Runs with PBEsol in the unnamed plane-wave code give the maximum shift of a host atom, maximum atomic spin moment, density of states near the Fermi level and outward shift of the neighbours of 11 point defects in crystals that contain nickel shown below.

```
crystal,crystal structure,defect,max. shift of a host atom (Å),max. spin moment of an atom (μB),DOS within 0.4 eV of the Fermi level (states/eV per atom),mean outward shift of neighbours (Å)
Mn3AlNi4,Im-3m,"Ni vacancy, cell of 31 atoms",0.07,3.374,0.731,-0.071
MnNi9Pt2,Cmmm,"Ni vacancy (site 1 of 4), cell of 23 atoms",0.12,3.209,1.356,-0.022
Fe2CoNi4Pd,Pmmm,"Ni-on-Fe antisite, cell of 32 atoms",0.02,2.834,0.914,-0.002
FeNi6Pt,P4/mmm,"Ni vacancy (next to 8 Ni and 4 Pt), cell of 31 atoms",0.07,2.795,1.176,-0.021
Mg2Co3Ni3C2,P-4m2,"Co-on-Mg antisite (next to 4 Co and 8 Ni), cell of 40 atoms",0.17,2.080,0.816,-0.100
CoNiPt2,Cmmm,"Ni vacancy, cell of 31 atoms",0.04,1.989,1.298,-0.017
CoNi9Pd2,P4/mmm,"Ni vacancy (site 2 of 4), cell of 47 atoms",0.10,1.835,1.410,-0.022
Co3Ni3As4P2,Cm,"Co-on-P antisite (next to 3 Co and 2 Ni), cell of 24 atoms",0.33,1.723,0.583,0.150
LiNiP2O7,C2,"Li-on-P antisite, cell of 33 atoms",0.79,1.011,0.292,0.329
NiPt3,Cu3Au type,"Ni-on-Pt antisite, cell of 32 atoms",0.04,0.715,1.478,-0.036
HfCoNiSi2,I-4m2,"Ni vacancy, cell of 24 atoms",0.31,0.000,0.596,-0.308
```

Of all entries, the Li-on-P antisite in LiNiP2O7 has the largest maximum shift of a host atom, 0.79 Å, and the Ni-on-Fe antisite in Fe2CoNi4Pd the smallest, 0.02 Å. Across the table, densities of states near the Fermi level and maximum shifts of a host atom mostly move in opposite directions. Not every pair follows the rule. The density of states near the Fermi level of the Ni vacancy in CoNi9Pd2 is higher than that of the Ni-on-Fe antisite in Fe2CoNi4Pd, 1.410 states/eV per atom against 0.914 states/eV per atom, yet its maximum shift of a host atom, 0.10 Å, is larger than that of the Ni-on-Fe antisite in Fe2CoNi4Pd, 0.02 Å.